**Refractive index, band gap and birefringence across a set of crystals that contain lithium**

Here are the refractive index, band gap and birefringence I got for 6 crystals that contain lithium. All values were calculated in Quantum ESPRESSO 7.5 with LDA. All structures had been relaxed with PBE first, and the calculations here were done on those.

```
crystal     structure  long-wavelength refractive index  band gap (eV)  birefringence, extraordinary less ordinary index
Li2ZrN2         P-3m1                             2.773          1.636                                             -0.63
Li2HfN2         P-3m1                             2.673          1.795                                             -0.55
Li4SO          P4/mmm                             1.905          2.608                                              0.01
LiI          wurtzite                             1.792          4.062                                              0.01
LiBr         wurtzite                             1.676          4.545                                              0.01
Li2O     antifluorite                             1.711          4.809                                              0.00
```

There was a general tendency for a larger band gap to go with a lower refractive index. Li2O and LiBr did not fit this. The band gap of Li2O was larger (4.809 eV against 4.545 eV), but its refractive index was higher, 1.711 against 1.676. The band gap ranged from 1.636 eV for Li2ZrN2 up to 4.809 eV for Li2O.